### Grüneisen parameter, density, shear modulus and mean nearest-neighbour distance of crystals of space group Pmma from calculation

Calculations with r2SCAN in VASP supply the Grüneisen parameter, density, shear modulus and mean nearest-neighbour distance of 6 crystals of space group Pmma, and the table collects the results.

\begin{tabular}{lrrrr}
\hline
crystal & Grüneisen parameter at 300 K & density (g/cm³) & shear modulus (GPa) & mean nearest-neighbour distance (Å) \\
\hline
ScTi & 0.9 & 3.726 & 35.52 & 2.93 \\
SiGe & 0.6 & 3.907 & 62.97 & 2.39 \\
NbPt & 2.4 & 14.746 & 111.57 & 2.78 \\
TaPt & 2.5 & 19.230 & 103.62 & 2.79 \\
PtW & 2.3 & 20.553 & 158.70 & 2.74 \\
OsRe & 2.2 & 21.796 & 247.74 & 2.69 \\
\hline
\end{tabular}

OsRe stands out with a shear modulus of 247.74 GPa, the highest in the table, while the shear modulus of ScTi, at 35.52 GPa, is the lowest. A general trend links the two properties, in that a higher shear modulus usually comes with a higher density. Compare NbPt with TaPt: NbPt has the higher shear modulus, 111.57 GPa against 103.62 GPa, while its density of 14.746 g/cm³ is lower than the 19.230 g/cm³ of TaPt.